This table contains 7 crystals of four elements together with their formation energy and mean nearest-neighbour distance. None of the values were taken from elsewhere, since I calculated all of them with SevenNet-0 in SevenNet 0.13.0.

```
crystal            formation energy (eV/atom)  mean nearest-neighbour distance (Å)
K3AgH2N2 (R3m)                          0.079                                1.828
HfTaNb2O8 (Pmmm)                       −2.746                                2.053
Li2Ga2SeS3 (C2)                        −0.997                                2.358
AlGa3AsP3 (R3m)                        −0.455                                2.387
Ga4Ge2SeS (I-4)                        −0.304                                2.471
ThKCuS3 (Cmcm)                         −1.479                                2.576
InGeSbTe4 (I-4m2)                      −0.119                                3.009
```

I found the largest mean nearest-neighbour distance for InGeSbTe4, at 3.009 Å, while the smallest belongs to K3AgH2N2, at 1.828 Å. For these crystals, knowing the formation energy does not tell me much about the mean nearest-neighbour distance.